The following table gives the calculated substitution energy, distance to the site's neighbours and density of states near the Fermi level for each of 6 scandium-doped crystals. All values were obtained with PBEsol in the unnamed plane-wave code.

| crystal | crystal structure | defect | substitution energy (eV) | mean distance to neighbours (Å) | DOS within 0.4 eV of the Fermi level (states/eV per atom) |
|---|---|---|---|---|---|
| TaV2 | cubic Laves | Sc-doped, cell of 24 atoms | 1.48 | 3.00 | 1.4 |
| Zr2Hf3Sn | Pmm2 | Sc-doped, cell of 24 atoms | −0.03 | 3.13 | 0.9 |
| Hf5GaSn3 | P6_3/mcm | Sc-doped, cell of 36 atoms | −0.15 | 2.98 | 0.6 |
| ZrHf2C2 | R-3m | Sc-doped, cell of 35 atoms | 0.76 | 2.37 | 0.5 |
| Hf4TiC5 | R-3m | Sc-doped, cell of 30 atoms | 1.09 | 2.31 | 0.2 |
| TiB | Pnma | Sc-doped, cell of 32 atoms | 1.14 | 2.42 | 0.6 |

The density of states near the Fermi level ranges from 0.2 states/eV per atom for Sc-doped Hf4TiC5 to 1.4 states/eV per atom for Sc-doped TaV2. In most cases, the crystals whose density of states near the Fermi level is higher are also those whose distance to the site's neighbours is larger. Consider, as a counterexample, Sc-doped TaV2 and Sc-doped Zr2Hf3Sn. The density of states near the Fermi level is 1.4 states/eV per atom for Sc-doped TaV2 and 0.9 states/eV per atom for Sc-doped Zr2Hf3Sn, whereas the distance to the site's neighbours is 3.00 Å and 3.13 Å, so the distance to the site's neighbours of Sc-doped TaV2 is smaller despite its higher density of states near the Fermi level.

The defects are taken to be neutral, and their energies refer to atoms exchanged with the pure elements.